# Crystals with the rutile structure: lattice parameter c and volume per atom

Below are the calculated lattice parameter c and volume per atom of 10 crystals with the rutile structure. The calculations used r2SCAN as implemented in the unnamed plane-wave code.

| crystal | c (Å) | volume per atom (Å³) |
|---|---|---|
| RhO2 | 3.09 | 10.35 |
| TiS2 | 3.42 | 19.63 |
| GeS2 | 3.43 | 20.17 |
| TiO2 | 2.95 | 10.40 |
| Mo2N | 2.92 | 12.36 |
| Zr2N | 3.30 | 16.14 |
| W2N | 2.85 | 12.46 |
| GeTe2 | 4.16 | 30.72 |
| TiSe2 | 3.57 | 22.75 |
| CoGe2 | 3.12 | 16.52 |

In volume per atom, the table spans from RhO2, at 10.35 Å³, up to GeTe2, at 30.72 Å³. In most pairs of crystals, the one with the larger lattice parameter c also has the larger volume per atom. The tendency does not hold for RhO2 and W2N. Although the lattice parameter c of RhO2 is larger (3.09 Å compared with 2.85 Å), its volume per atom of 10.35 Å³ is smaller than the 12.46 Å³ of W2N. A steady increase in volume per atom appears in the series TiO2 10.40 Å³, TiS2 19.63 Å³, TiSe2 22.75 Å³, in which only one element changes, each time to the next member of its group. Of the crystals in the table, 3 contain germanium. Their mean volume per atom is 22.47 Å³, against 14.87 Å³ for the others.